Crystals that contain oxygen: calculated formation energy, effective electron mass, band gap and mean nearest-neighbour distance

In the table below are the formation energy, effective electron mass, band gap and mean nearest-neighbour distance of 17 crystals that contain oxygen. These values were not taken from elsewhere but calculated by us with PBEsol in GPAW.

| crystal | structure | formation energy (eV/atom) | electron mass (mₑ) | band gap (eV) | mean nearest-neighbour distance (Å) |
|---|---|---|---|---|---|
| YScAl2O6 | R3 | -3.2414 | 0.7 | 4.452 | 1.97 |
| MnGeO3 | R-3 | -1.5705 | 0.3 | 0.950 | 1.93 |
| Ba3ZrTi2O9 | P4mm | -3.2361 | 0.6 | 1.821 | 2.15 |
| PbSbAsO6 | P-31c | -1.3862 | 0.4 | 1.987 | 1.96 |
| RbYSO | Pmm2 | -2.0692 | 0.4 | 1.394 | 2.43 |
| BaCdWMoO8 | I-4 | -2.1736 | 0.9 | 2.599 | 1.90 |
| ScTaGe2O6 | Fm-3m | -2.0302 | 0.3 | 1.625 | 2.14 |
| GePbN2O | Cm | 0.0147 | 0.2 | 0.460 | 1.90 |
| SiSn3O8 | R-3 | -1.8442 | 0.2 | 1.366 | 1.91 |
| YMgNO | P4/mmm | -2.1746 | 0.2 | 0.983 | 2.25 |
| SnAsO3 | Fm-3m | -0.9907 | 0.2 | 0.482 | 2.07 |
| HfSiGeSnO8 | Pm | -2.3415 | 0.3 | 1.932 | 1.91 |
| HfGeO4 | P321 | -2.3445 | 0.7 | 3.678 | 1.83 |
| TiPbTeO2 | P4mm | -1.6415 | 0.6 | 0.333 | 2.21 |
| CaHfO3 | cubic perovskite | -3.2415 | 0.5 | 3.602 | 2.21 |
| ZrHfSi2O8 | Imm2 | -2.9479 | 1.2 | 3.014 | 1.81 |
| Mg2SiO4 | I-42d | -2.7986 | 0.4 | 4.597 | 1.75 |

The formation energy ranges from -3.2415 eV/atom for CaHfO3 up to 0.0147 eV/atom for GePbN2O. There is a general tendency for the formation energy to be lower where the band gap is larger, even if not every crystal follows it.

The comparison between PbSbAsO6 and YMgNO runs the other way. Although the band gap of PbSbAsO6 is larger, at 1.987 eV against 0.983 eV, its formation energy is higher, at -1.3862 eV/atom against -2.1746 eV/atom. The comparison of BaCdWMoO8 with Ba3ZrTi2O9 also runs against the trend, since BaCdWMoO8 reaches a larger band gap (2.599 eV versus 1.821 eV) but its formation energy (-2.1736 eV/atom) is higher than that of Ba3ZrTi2O9 (-3.2361 eV/atom). On average, the formation energy is -1.0043 eV/atom among the 3 crystals that contain lead, compared with -2.3575 eV/atom among the rest of the table.